What follows is a table of minimum direct gaps for 10 crystals that contain phosphorus, computed with PBE0@PBE in GPAW 26.7.0. The structures were not relaxed with the same method. That step had been done with PBEsol beforehand. The mean atomic mass is not a result of the calculations. It follows directly from the formula.

```
crystal          structure  minimum direct gap (eV)  mean atomic mass (u)
In3AsP2               P3m1                     1.54                    80
InP            zinc blende                     2.02                    73
GaIn4P5               Imm2                     2.09                    68
Al2GaIn3As3P3           Cm                     2.45                    65
Al4As3P                 Cm                     3.18                    45
AlGa3P4               Amm2                     2.92                    45
Al5InAs2P4              Cm                     3.19                    44
Al3AsP2               P3m1                     3.94                    36
AlBP2                P-4m2                     2.10                    25
Ca2MgP2H4O10           P-1                     8.43                    17
```

There is a tendency for a higher mean atomic mass to go with a smaller minimum direct gap. It is a tendency, not a strict rule. An example that does not fit is Al4As3P, whose mean atomic mass of 45 u is higher than the 25 u of AlBP2, while its minimum direct gap, at 3.18 eV, is larger than the 2.10 eV of AlBP2. If you separate out the 5 crystals that contain indium, their mean minimum direct gap is 2.26 eV, compared with 4.11 eV for the rest. Ca2MgP2H4O10 has the largest minimum direct gap in the table, at 8.43 eV. The smallest minimum direct gap belongs to In3AsP2, at 1.54 eV.